The table lists 9 point defects in crystals that contain germanium. For each, it gives the maximum atomic spin moment and gap between filled and empty levels. All values were calculated with LDA in SIESTA 5.4.2. These calculations used fixed structures. They had been relaxed earlier with PBEsol.

| crystal | crystal structure | defect | max. spin moment of an atom (μB) | gap between filled and empty levels (eV) |
|---|---|---|---|---|
| Mg2SiGeO6 | R3 | Ge vacancy, cell of 39 atoms | 0.6 | 0.000 |
| Na2GeO3 | Cmc2_1 | B-doped, cell of 36 atoms | 0.5 | 0.448 |
| MgGeN2 | P3m1 | Mg vacancy, −2.25% biaxial strain in the (0001) plane, cell of 35 atoms | 0.5 | 0.021 |
| Si2GeSnO8 | Immm | Ta-doped, cell of 48 atoms | 0.5 | 0.000 |
| HfGeO4 | P6_3mc | As-doped, cell of 36 atoms | 0.8 | 0.835 |
| Mg4Si2GeSnN8 | P1 | Si vacancy (site 1 of 2), cell of 31 atoms | 0.7 | 0.251 |
| CrGeTe3 | – | Te-on-Cr antisite, sheet, cell of 30 atoms | 2.9 | 0.000 |
| SiGeN2O | P2_1 | Si vacancy, cell of 29 atoms | 0.8 | 0.033 |
| GeO2 | P3_121 | In-doped, cell of 27 atoms | 0.3 | 0.000 |

The gap between filled and empty levels and the maximum atomic spin moment show no clear relation in this table.